**Calculated values: density of states near the Fermi level, work function and surface energy of films that contain germanium**

Calculation setup: PBEsol, code VASP 6.6.1. The table gives density of states near the Fermi level, work function and surface energy for 16 films that contain germanium.

```json
[
  {"crystal": "Si5Ge4C(11-20)", "crystal structure": "R3m", "film": "5.6 Å", "DOS within 0.2 eV of the Fermi level (states/eV per atom)": 0.33, "work function (eV)": 4.706, "surface energy (J/m²)": 0.83},
  {"crystal": "Al2Ga2PdGe(11-20)", "crystal structure": "R3m", "film": "4.3 Å", "DOS within 0.2 eV of the Fermi level (states/eV per atom)": 0.38, "work function (eV)": 4.585, "surface energy (J/m²)": 0.94},
  {"crystal": "Cu3Ge(100)", "crystal structure": "Pmmn", "film": "6.2 Å", "DOS within 0.2 eV of the Fermi level (states/eV per atom)": 0.39, "work function (eV)": 4.800, "surface energy (J/m²)": 1.19},
  {"crystal": "SnGeSiC(11-20)", "crystal structure": "R3m", "film": "9.3 Å", "DOS within 0.2 eV of the Fermi level (states/eV per atom)": 0.26, "work function (eV)": 4.535, "surface energy (J/m²)": 1.20},
  {"crystal": "Si3GeSnC3(11-20)", "crystal structure": "R3m", "film": "5.0 Å", "DOS within 0.2 eV of the Fermi level (states/eV per atom)": 0.28, "work function (eV)": 4.581, "surface energy (J/m²)": 1.31},
  {"crystal": "ZrNiGe2(100)", "crystal structure": "Pmn2_1", "film": "5.9 Å", "DOS within 0.2 eV of the Fermi level (states/eV per atom)": 0.57, "work function (eV)": 4.213, "surface energy (J/m²)": 1.43},
  {"crystal": "Pd5PtGe3(010)", "crystal structure": "Amm2", "film": "11.5 Å", "DOS within 0.2 eV of the Fermi level (states/eV per atom)": 0.30, "work function (eV)": 4.755, "surface energy (J/m²)": 1.53},
  {"crystal": "PtGe(100)", "crystal structure": "Pnma", "film": "8.6 Å", "DOS within 0.2 eV of the Fermi level (states/eV per atom)": 0.45, "work function (eV)": 4.878, "surface energy (J/m²)": 1.55},
  {"crystal": "PdGe(100)", "crystal structure": "Pnma", "film": "8.6 Å", "DOS within 0.2 eV of the Fermi level (states/eV per atom)": 0.38, "work function (eV)": 4.670, "surface energy (J/m²)": 1.56},
  {"crystal": "Pd2Ge(10-10)", "crystal structure": "P-62m", "film": "5.8 Å", "DOS within 0.2 eV of the Fermi level (states/eV per atom)": 0.34, "work function (eV)": 4.744, "surface energy (J/m²)": 1.56},
  {"crystal": "TiSiGe(100)", "crystal structure": "C2/m", "film": "6.9 Å", "DOS within 0.2 eV of the Fermi level (states/eV per atom)": 0.52, "work function (eV)": 4.250, "surface energy (J/m²)": 1.61},
  {"crystal": "MnAlGe(100)", "crystal structure": "P4/nmm", "film": "5.8 Å", "DOS within 0.2 eV of the Fermi level (states/eV per atom)": 0.80, "work function (eV)": 4.639, "surface energy (J/m²)": 1.71},
  {"crystal": "Si3GeC2(100)", "crystal structure": "Imm2", "film": "4.8 Å", "DOS within 0.2 eV of the Fermi level (states/eV per atom)": 0.50, "work function (eV)": 5.200, "surface energy (J/m²)": 1.84},
  {"crystal": "MoGe2(100)", "crystal structure": "Pnma", "film": "9.5 Å", "DOS within 0.2 eV of the Fermi level (states/eV per atom)": 0.59, "work function (eV)": 4.828, "surface energy (J/m²)": 2.03},
  {"crystal": "TaWSi2Ge2(010)", "crystal structure": "Amm2", "film": "7.0 Å", "DOS within 0.2 eV of the Fermi level (states/eV per atom)": 0.68, "work function (eV)": 4.403, "surface energy (J/m²)": 2.20},
  {"crystal": "WSiGe(100)", "crystal structure": "I4mm", "film": "9.8 Å", "DOS within 0.2 eV of the Fermi level (states/eV per atom)": 0.57, "work function (eV)": 4.908, "surface energy (J/m²)": 2.57}
]
```

Sorting by density of states near the Fermi level roughly sorts by surface energy as well, with a higher density of states near the Fermi level usually meaning a higher surface energy. Cu3Ge(100) goes against this: its density of states near the Fermi level is higher than that of Pd5PtGe3(010) (0.39 states/eV per atom against 0.30 states/eV per atom), yet its surface energy is lower (1.19 J/m² against 1.53 J/m²). Of all entries, WSiGe(100) has the highest surface energy, at 2.57 J/m². Si5Ge4C(11-20) has the lowest, at 0.83 J/m².